Calculated density of states near the Fermi level and maximum atomic spin moment of 6 point defects in crystals that contain aluminium are given below. Method: LDA. Program: GPAW.

| crystal | crystal structure | defect | DOS within 0.4 eV of the Fermi level (states/eV per atom) | max. spin moment of an atom (μB) |
|---|---|---|---|---|
| Cr2AlC | P6_3/mmc | 25% Ni | 0.7 | 0.724 |
| AlCu | R-3m | Mn-doped, cell of 32 atoms | 0.4 | 2.008 |
| MnAl | P4/mmm | 25% Ga | 0.6 | 2.059 |
| Mn2Al2GePb | P4mm | 25% Mo | 0.6 | 2.179 |
| HfAl2W3C2 | P3m1 | Fe-doped, cell of 32 atoms | 0.5 | 2.302 |
| Mn2AlAg | P4/mmm | 25% Cu | 0.8 | 2.824 |

The data show no clear dependence of density of states near the Fermi level on maximum atomic spin moment. The highest density of states near the Fermi level belongs to Mn2AlAg with 25% Cu, at 0.8 states/eV per atom. The lowest belongs to Mn-doped AlCu, at 0.4 states/eV per atom. Crystals that contain manganese (3 of them) average 0.7 states/eV per atom in density of states near the Fermi level. The remaining crystals average 0.5 states/eV per atom.